**Computed values for crystals with the cubic Laves structure: lattice parameter a and density**

For 15 crystals with the cubic Laves structure, the lattice parameter a and density were calculated with PET-OMat-S, using UPET 0.3.1, and are collected in the table below. The mean atomic mass is not a result of the calculations. It follows directly from the chemical formula.

```
crystal  a (Å)  density (g/cm³)  mean atomic mass (u)
In2Pb     8.92             8.18                   146
ZrCd2     8.04             8.07                   105
HfCd2     7.99            10.49                   134
LaPt2     7.86            14.47                   176
SrRh2     7.76             8.34                    98
NaPt2     7.58            12.60                   138
CaRh2     7.56             7.56                    82
YRh2      7.54             9.12                    98
HfAl2     7.47             7.42                    77
InCu2     7.13             8.86                    81
LuCo2     7.05            11.09                    98
Cu2Ag     6.95             9.32                    78
TaCu2     6.91            12.41                   103
MnCo2     6.66             7.78                    58
TiCo2     6.65             7.50                    55
```

The mean atomic mass mostly follows the lattice parameter a: crystals with a larger lattice parameter a generally show a higher mean atomic mass. Not every pair follows the tendency. CaRh2 has the larger lattice parameter a (7.56 Å, compared with 6.91 Å for TaCu2), yet its mean atomic mass is lower (82 u, compared with 103 u). The largest lattice parameter a belongs to In2Pb, at 8.92 Å. The smallest lattice parameter a belongs to TiCo2, at 6.65 Å. Although NaPt2 and CaRh2 are nearly equal in lattice parameter a, 7.58 Å against 7.56 Å, they differ clearly in mean atomic mass, 138 u against 82 u. If we take only the 3 crystals that contain cobalt, the mean lattice parameter a is 6.79 Å. The crystals outside this group give a mean of 7.64 Å.